Computed volume per atom, density and band gap for a set of crystals that contain boron

This table gives calculated volume per atom, density and band gap for 11 crystals that contain boron. The method is MS2, and the program is GPAW 26.7.0. Mean atomic masses are given by the formula of each crystal and are not results of the calculations.

| crystal | structure | volume per atom (Å³) | mean atomic mass (u) | density (g/cm³) | band gap (eV) |
|---|---|---|---|---|---|
| BN | WC type | 5.79 | 12 | 3.561 | 0.0 |
| CaB6 | Pm-3m | 10.07 | 15 | 2.471 | 0.0 |
| BP | NiAs type | 10.12 | 21 | 3.428 | 0.0 |
| BP | R-3m | 11.64 | 21 | 2.981 | 1.3 |
| BP | wurtzite | 11.59 | 21 | 2.992 | 1.4 |
| BaB6 | Pm-3m | 10.98 | 29 | 4.369 | 0.0 |
| GaBP2 | P-4m2 | 15.81 | 36 | 3.742 | 0.7 |
| YNi2B2C | I4/mmm | 10.65 | 40 | 6.232 | 0.0 |
| LuNi2B2C | I4/mmm | 10.28 | 54 | 8.776 | 0.0 |
| InB3As4 | P-43m | 16.89 | 56 | 5.491 | 0.2 |
| GaBSb2 | P-4m2 | 22.75 | 81 | 5.913 | 0.0 |

As a rule, though not without exceptions, a larger volume per atom goes with a higher mean atomic mass in this table. BP (R-3m) and LuNi2B2C go against the tendency. With 11.64 Å³ against 10.28 Å³, the volume per atom of BP (R-3m) is larger, while its mean atomic mass, 21 u, is lower than that of LuNi2B2C, 54 u. Of all entries, GaBSb2 shows the largest volume per atom and BN the smallest volume per atom.